**Values of electron affinity, ionisation energy and minimum direct gap for films with (10-10) faces**

Here 18 films with (10-10) faces are listed with electron affinity, ionisation energy and minimum direct gap. These values were calculated in CP2K with LDA. The crystal structures had been relaxed beforehand with PBE.

| crystal | crystal structure | film | electron affinity (eV) | ionisation energy (eV) | minimum direct gap (eV) |
|---|---|---|---|---|---|
| Na3Sb(10-10) | P6_3/mmc | 4.6 Å | 2.60 | 3.02 | 0.41 |
| Sc2InN3(10-10) | P-3m1 | 11.2 Å | 3.77 | 4.13 | 0.43 |
| Sc2AlN3(10-10) | P-3m1 | 8.1 Å | 3.53 | 4.26 | 0.79 |
| Si(10-10) | P6_3/mmc | 13.3 Å, H-capped | 3.77 | 4.47 | 0.70 |
| PbS(10-10) | P6_3mc | 3.6 Å | 3.88 | 4.64 | 0.79 |
| Al3In3Sb2AsP3(10-10) | P31m | 12.6 Å | 4.20 | 4.82 | 0.85 |
| Mg2Zn3SnSe3S3(10-10) | P31m | 18.1 Å | 3.73 | 4.91 | 1.20 |
| SiC(10-10) | P6_3mc | 5.4 Å, H-capped | 1.87 | 5.07 | 3.20 |
| Ga6Sb3AsP2(10-10) | P31m | 6.2 Å | 4.77 | 5.20 | 0.90 |
| BP(10-10) | wurtzite | 11.1 Å | 4.70 | 5.27 | 1.55 |
| Zn3Si2GeN6(10-10) | P31m | 14.0 Å | 4.86 | 5.38 | 0.51 |
| TiSiC2(10-10) | P6_3mc | 5.6 Å | 4.46 | 5.42 | 0.97 |
| ScInO3(10-10) | P6_3/mmc | 12.0 Å | 4.55 | 5.80 | 1.52 |
| Al5InN6(10-10) | P31m | 4.8 Å | 4.17 | 5.83 | 1.66 |
| GaN(10-10) | wurtzite | 5.6 Å | 4.30 | 6.08 | 1.96 |
| MgTe(10-10) | wurtzite | 16.0 Å | 3.97 | 6.15 | 2.18 |
| Mg6Te2SeS3(10-10) | P31m | 12.8 Å | 3.93 | 6.21 | 2.28 |
| ZnO(10-10) | wurtzite | 14.2 Å | 5.44 | 6.24 | 0.81 |

The minimum direct gap is largest for SiC(10-10) (3.20 eV). It is smallest for Na3Sb(10-10) (0.41 eV). The ionisation energy and the minimum direct gap tend to rise together in this table. Compare ZnO(10-10) with SiC(10-10). The ionisation energy of ZnO(10-10) is higher: 6.24 eV against 5.07 eV. The minimum direct gap of ZnO(10-10) is smaller: 0.81 eV against 3.20 eV. For Mg6Te2SeS3(10-10) the ionisation energy is 6.21 eV, close to the 6.24 eV of ZnO(10-10). The minimum direct gap of Mg6Te2SeS3(10-10), 2.28 eV, differs clearly from the 0.81 eV of ZnO(10-10). In the table, 3 crystals contain magnesium. Their mean minimum direct gap is 1.89 eV, against 1.14 eV for the rest.